Crystals of two elements and their volume per atom and c/a ratio

This table lists volume per atom and c/a ratio for 9 crystals of two elements, all calculated with PBEsol in the unnamed code.

| crystal | structure | volume per atom (Å³) | c/a |
|---|---|---|---|
| Cr2N | P-31m | 9.3 | 0.92 |
| SnO2 | rutile | 12.2 | 0.67 |
| Ta2N | P-3m1 | 12.9 | 1.57 |
| NbSi2 | P6_422 | 14.4 | 1.38 |
| SiO2 | P4_32_12 | 14.8 | 1.39 |
| GeP3 | R-3m | 17.0 | 1.34 |
| GeS2 | 2H-MoS2 type | 17.2 | 3.07 |
| SiSe2 | 2H-MoS2 type | 18.9 | 3.21 |
| HgS | P3_221 | 23.3 | 2.27 |

The range of volume per atom runs from 9.3 Å³ for Cr2N up to 23.3 Å³ for HgS. There's a general trend here: the larger the volume per atom, the larger the c/a ratio, more or less. GeP3 and Ta2N don't follow the trend. The volume per atom of GeP3 is 17.0 Å³, that of Ta2N 12.9 Å³, yet GeP3 has the smaller c/a ratio: 1.34 against 1.57. GeP3 and GeS2 have nearly the same volume per atom, 17.0 Å³ and 17.2 Å³, but their c/a ratio differs clearly: 1.34 against 3.07.